For 9 crystals of space group R-3m that contain tin, the mean nearest-neighbour distance and formation energy given below were calculated with PET-OMat-S using UPET.

| crystal | mean nearest-neighbour distance (Å) | formation energy (eV/atom) |
|---|---|---|
| Ni3Sn | 2.51 | 0.330 |
| Al4Sn | 2.87 | 0.130 |
| Co3Sn2 | 2.58 | -0.006 |
| Sn4P3 | 2.73 | -0.053 |
| VSnN2 | 2.20 | -0.147 |
| GeSn4Te5 | 3.15 | -0.250 |
| Sn5Te4Se | 3.15 | -0.323 |
| Sn5Te3Se2 | 3.12 | -0.349 |
| Co3Sn2S2 | 2.31 | -0.363 |

The formation energy does not follow the mean nearest-neighbour distance in any clear way here.